# Band gap and electron affinity calculated for films that contain oxygen

PBEsol calculations with Quantum ESPRESSO were performed for 7 films that contain oxygen, and the resulting band gap and electron affinity are given in the table. The crystal structures were not relaxed in these calculations but taken from a prior relaxation with r2SCAN.

```
crystal       crystal structure    film  band gap (eV)  electron affinity (eV)
HfSiO4(010)                Cmmm  13.1 Å          1.699                     5.5
NaNO2(110)                 Imm2  15.2 Å          2.341                     3.3
TiO2(010)                  Pbcn   5.6 Å          2.749                     4.6
SiO2(110)                C222_1   8.8 Å          2.791                     4.3
Li2O(111)          antifluorite   7.9 Å          3.026                     0.9
Al2O3(100)                 C2/m  17.4 Å          4.397                     2.4
NaCNO(11-20)                R3m   6.9 Å          4.600                     1.7
```

The band gaps range from 1.699 eV for HfSiO4(010) to 4.600 eV for NaCNO(11-20). Crystals with a larger band gap tend to show a smaller electron affinity. This tendency is not followed by TiO2(010) and NaNO2(110). Although the band gap of TiO2(010) is larger (2.749 eV against 2.341 eV), its electron affinity of 4.6 eV is larger than the 3.3 eV of NaNO2(110).